This section reports the band gaps of 16 crystals that contain scandium. The values were calculated with Quantum ESPRESSO 7.5, using PBEsol. The geometries were taken from an earlier relaxation with PBE. Mean atomic masses were derived from the formulas and are not outputs of the calculations.

| crystal | band gap (eV) | mean atomic mass (u) |
|---|---|---|
| ScTaO4 (P2/c) | 4.0 | 48.3 |
| La5ScO9 (R3) | 3.7 | 58.9 |
| ScNbO4 (P2/c) | 3.5 | 33.6 |
| Sc2AlGaO6 (Cm) | 2.7 | 28.3 |
| Sr4ScNbO8 (C2/m) | 2.4 | 44.0 |
| ScAl2InN4 (P1) | 2.2 | 33.7 |
| ScAl2InN4 (Pm) | 2.0 | 33.7 |
| Sr2ScTaO6 (Pmm2) | 1.6 | 49.7 |
| Sc4InN5 (R-3m) | 0.4 | 36.5 |
| Sc4GaN5 (R-3m) | 0.3 | 32.0 |
| Sc3GaN4 (P4/mmm) | 0.2 | 32.6 |
| Sc3P2 (P4/m) | 0.0 | 39.4 |
| ScTaGe2S6 (Fm-3m) | 0.0 | 56.4 |
| SrSc2NbO6 (R32) | 0.0 | 36.6 |
| LiScZn2O4 (P4/mmm) | 0.0 | 30.8 |
| ScZrRu6C2 (P4/mmm) | 0.0 | 76.7 |

For the subset of 8 crystals that contain oxygen, the average band gap amounts to 2.2 eV, whereas the other crystals average 0.6 eV. The mean atomic masses and band gaps in the table show no consistent connection.